This table holds calculated bulk modulus, shear modulus and elastic constant C11 for 9 crystals of two elements. The method is PET-OMat-S, and the program is UPET.

| crystal | structure | bulk modulus (GPa) | shear modulus (GPa) | C11 (GPa) |
|---|---|---|---|---|
| Na2Pt | P6_3/mmc | 29.1 | 10.65 | 53.1 |
| Au2Bi | cubic Laves | 103.7 | 26.88 | 134.9 |
| MnNi | CsCl type | 162.0 | 49.12 | 184.2 |
| TaRh | P4/nmm | 205.7 | 57.12 | 256.3 |
| ZrAl3 | Cu3Au type | 105.3 | 63.40 | 172.9 |
| CuRh | WC type | 184.7 | 69.26 | 311.1 |
| Fe3Si | Cu3Au type | 185.4 | 69.59 | 230.7 |
| Mn4N | Pm-3m | 193.3 | 121.66 | 395.6 |
| AlN | zinc blende | 189.9 | 125.27 | 289.7 |

As bulk modulus rises, elastic constant C11 mostly rises too. Compare TaRh with CuRh. With 205.7 GPa, TaRh has the higher bulk modulus (against 184.7 GPa), yet its elastic constant C11 of 256.3 GPa is lower than the 311.1 GPa of CuRh. Bulk modulus ranges from 29.1 GPa for Na2Pt to 205.7 GPa for TaRh.